The table below lists the minimum direct gaps of 11 crystals that contain tellurium, which I calculated with revTPSS in VASP 6.6.1. The geometries used here come from an earlier relaxation with r2SCAN, which is a different method. One column differs from the others: the mean atomic mass is given by the formula, not by the calculations.

\begin{tabular}{lrr}
\hline
crystal & mean atomic mass (u) & minimum direct gap (eV) \\
\hline
MoTeO6 (P4/mbm) & 39.94 & 0.4 \\
Ba2TeS (R-3m) & 108.58 & 2.0 \\
Sc3AgAs2Te2 (P-4m2) & 80.97 & 1.1 \\
MgSnTeSe (Ima2) & 87.40 & 0.4 \\
Zn4Cd2SnPbTe8 (Pm) & 114.57 & 1.4 \\
InTlTe2 (I4/mcm) & 143.60 & 0.8 \\
AgInTe2 (I-42d) & 119.47 & 0.3 \\
MgCd2Te2Se (P3m1) & 97.22 & 1.1 \\
GePbSb2TeSe4 (Cm) & 107.43 & 0.4 \\
Mg2Cd3Te5 (R3m) & 102.38 & 1.4 \\
ZnCd2Te3 (Imm2) & 112.17 & 1.0 \\
\hline
\end{tabular}

I can make out no clear relation between minimum direct gap and mean atomic mass in this table.